Calculated bulk modulus, shear modulus and maximum zone-centre phonon frequency without LO shift of crystals of space group C2/m

The table lists the bulk modulus, shear modulus and maximum zone-centre phonon frequency without LO shift of 12 crystals of space group C2/m, calculated with SevenNet-l3i5 in SevenNet 0.13.0.

```
crystal,bulk modulus (GPa),shear modulus (GPa),"max. phonon at Γ, no LO shift (cm⁻¹)"
Cs4KF5,20,11,205
GePb5Se2S4,52,25,214
TiNb3Se8,65,39,260
ScTaPb2S6,66,21,404
CaZn2SnO4,82,25,450
In4PClO4,67,29,546
Zn2CuSnO4,67,28,589
ZrTi2VN4,267,129,636
Al4CdSnO8,167,55,661
AlIn3Cu4O8,131,41,668
GdGaO3,132,45,668
Sc2NbCoO6,89,37,670
```

Sorting by bulk modulus roughly sorts by shear modulus too: a higher bulk modulus mostly goes with a higher shear modulus. CaZn2SnO4 and TiNb3Se8 break the pattern. CaZn2SnO4 has the higher bulk modulus, 82 GPa to 65 GPa, but its shear modulus is lower, 25 GPa to 39 GPa.